We start with 10 crystals of space group P4/mmm that contain oxygen. Their band gaps were calculated with LAK in VASP 6.6.1, and the table shows the results. Before these calculations, the structures had been relaxed with another method, PBEsol. Unlike the other columns, the mean atomic mass needs no calculation of this kind, since it is fixed by the formula.

| crystal | band gap (eV) | mean atomic mass (u) |
|---|---|---|
| Ca2HfNbO6 | 0.00 | 44.8 |
| La2HfMnO6 | 0.00 | 60.7 |
| MgZnCd2O4 | 0.63 | 47.3 |
| Sr2HfNbO6 | 0.00 | 54.3 |
| SrZrAl2O6 | 2.21 | 32.9 |
| Sr2SnPbO6 | 0.42 | 59.7 |
| BaSr2Ti3O9 | 2.45 | 40.0 |
| ZrHfGe2O6 | 1.86 | 51.1 |
| Ba2NbSnO6 | 0.00 | 58.2 |
| Ba2HfNbO6 | 0.00 | 64.2 |

Crystals with a higher mean atomic mass tend to have a smaller band gap, although the trend is not strict. One exception is worth pointing out: Sr2SnPbO6 has a higher mean atomic mass than Ca2HfNbO6 (59.7 u against 44.8 u), but its band gap is larger, 0.42 eV compared with 0.00 eV. If we separate out the 4 crystals that contain niobium, their band gap averages 0.00 eV, against 1.26 eV for the others.